**Survey of band gaps across crystals of space group Amm2**

The band gaps tabulated here were calculated for 8 crystals of space group Amm2. The calculations used r2SCAN and were run in the unnamed plane-wave code. Mean atomic masses are included for reference. They are fixed by the composition and do not come from the calculations. These results do not establish that all the crystals listed can be made, and some of them exist only on paper.

| crystal | mean atomic mass (u) | band gap (eV) |
|---|---|---|
| TiTaAl4 | 56 | 0.000 |
| AlIn3P3N | 60 | 0.000 |
| SiGe4SnPb2 | 106 | 0.000 |
| Gd3YCu2O8 | 58 | 0.289 |
| WSnO5 | 55 | 0.290 |
| Ta3VO10 | 54 | 2.331 |
| Ba2VSbO6 | 54 | 3.156 |
| MgTa2O6 | 54 | 4.279 |

The band gaps of WSnO5 and Ba2VSbO6, at 0.290 eV and 3.156 eV, are well apart, even though their mean atomic masses are nearly equal at 55 u and 54 u. The mean atomic mass and the band gap broadly move in opposite directions: entries whose mean atomic mass is higher mostly have a band gap that is smaller. One departure from the trend involves Gd3YCu2O8 and TiTaAl4. The mean atomic mass is 58 u for Gd3YCu2O8 and 56 u for TiTaAl4, whereas the band gap is 0.289 eV and 0.000 eV respectively, so the band gap of Gd3YCu2O8 is larger despite its higher mean atomic mass. If the table is divided according to whether the crystals contain oxygen, the 5 that do have a mean band gap of 2.069 eV and the rest 0.000 eV.